The table lists the effective hole mass and minimum direct gap of 9 crystals of two elements, calculated with GLLB-SC in GPAW 26.7.0. All structures had been relaxed with PBEsol prior to the calculations reported here. The mean atomic mass is determined by the formula and is independent of the calculations.

| crystal | structure | hole mass (mₑ) | mean atomic mass (u) | minimum direct gap (eV) |
|---|---|---|---|---|
| TlCl | Cmcm | 0.53 | 119.91 | 4.0 |
| AlSb | wurtzite | 0.26 | 74.37 | 1.9 |
| BP | wurtzite | 0.37 | 20.89 | 3.3 |
| GaP | wurtzite | 0.30 | 50.35 | 2.3 |
| CdS | zinc blende | 0.38 | 72.23 | 2.4 |
| BeTe | zinc blende | 0.29 | 68.31 | 4.9 |
| TlCl | rock salt | 0.47 | 119.91 | 4.1 |
| Li2O | antifluorite | 1.05 | 9.96 | 9.2 |
| ZnSe | zinc blende | 0.27 | 72.18 | 2.4 |

In most pairs of crystals, the one whose effective hole mass is larger also has the larger minimum direct gap. One departure from the trend concerns CdS and BeTe. The effective hole mass is 0.38 mₑ for CdS and 0.29 mₑ for BeTe, while the minimum direct gap is 2.4 eV and 4.9 eV respectively, so the minimum direct gap of CdS is smaller.